The table below lists the density and lattice parameter a of 9 crystals of space group P-6m2 that contain sulfur, all calculated with PBE+D3(BJ) in Quantum ESPRESSO.

| crystal | density (g/cm³) | a (Å) |
|---|---|---|
| Al2SeS | 2.983 | 3.638 |
| GaS | 3.932 | 3.595 |
| GaInS2 | 4.344 | 3.726 |
| Ga2SeS | 4.550 | 3.684 |
| GaCuSeS | 4.725 | 3.675 |
| GaInSeS | 4.907 | 3.802 |
| In2SeS | 5.085 | 3.967 |
| In4Se3S | 5.323 | 3.994 |
| CuHgS2 | 6.460 | 4.067 |

If we compare two crystals, the one with the higher density will in most cases also have the larger lattice parameter a. GaCuSeS and GaInS2 go against this. Although GaCuSeS has the higher density of the two (4.725 g/cm³ and 4.344 g/cm³), its lattice parameter a of 3.675 Å is smaller than the 3.726 Å of GaInS2. The density ranges from 2.983 g/cm³ for Al2SeS up to 6.460 g/cm³ for CuHgS2.